The values of minimum optical phonon frequency and formation energy in this table are calculated, not measured. They come from PET-OMat-S runs in UPET 0.3.1 for 16 crystals of space group Pmm2.

```
crystal      min. optical phonon at Γ (cm⁻¹)  formation energy (eV/atom)
BaNiTeS                                 −115                       −0.97
Al5CoNi2Ru                              −106                       −0.23
Al5Ni2AgRu                               −89                       −0.05
NiAg5Sn2                                  12                        0.02
NbNiSi2                                   26                       −0.33
TiTaMo2Si4                                56                       −0.32
Zr2TiWSi4                                 71                       −0.41
Cu3AsP                                    76                        0.08
Ta3Nb3Sb2                                 85                       −0.17
ZnFeNiAg                                  88                        0.14
Fe2CoCu3Pt2                               93                       −0.05
Cr3Ga2W3                                  97                        0.12
V3Al2Mo3                                 103                       −0.14
NiIrRu2                                  117                        0.05
MnIrB4                                   171                       −0.26
TiV2WN4                                  218                       −1.16
```

Of all entries, ZnFeNiAg shows the highest formation energy (0.14 eV/atom). The lowest formation energy belongs to TiV2WN4 (−1.16 eV/atom). Knowing the minimum optical phonon frequency of a crystal in this table says little about its formation energy. The 3 crystals that contain titanium have a mean formation energy of −0.63 eV/atom. The others have a mean of −0.14 eV/atom. Negative values in this table stand for imaginary phonon frequencies. An imaginary frequency means that the structure is not stable in this form.